Calculated effective electron mass and band gap of crystals that contain gallium

For 6 crystals that contain gallium we have calculated the effective electron mass and band gap with r2SCAN+D4, using VASP, and the results are collected in the following table. The structures used here are not relaxed with the present method but had been relaxed earlier with r2SCAN. The mean atomic mass in the table is not a result of the calculations. It follows directly from the formula.

| crystal | mean atomic mass (u) | electron mass (mₑ) | band gap (eV) |
|---|---|---|---|
| Al5GaN6 (P31m) | 24.1 | 0.3 | 4.43 |
| InGaZnO4 (R3m) | 44.8 | 0.2 | 1.72 |
| Al2GaCd3As3Se3 (Cm) | 76.9 | 0.1 | 1.31 |
| AlGaCu2O4 (Imm2) | 36.0 | 0.6 | 1.80 |
| Ga2O3 (C2/m) | 37.5 | 0.3 | 3.00 |
| AlGa4As4P (Imm2) | 63.7 | 0.1 | 1.43 |

Taking the 3 crystals that contain oxygen on their own, we find a mean effective electron mass of 0.4 mₑ. For the remaining crystals the mean is 0.2 mₑ. A larger effective electron mass mostly goes together with a lower mean atomic mass in this table, although some crystals depart from this. Exceptions exist, and AlGaCu2O4 and Al5GaN6 provide one. Although AlGaCu2O4 has the larger effective electron mass of the two, 0.6 mₑ against 0.3 mₑ, its mean atomic mass of 36.0 u is higher than that of Al5GaN6, 24.1 u.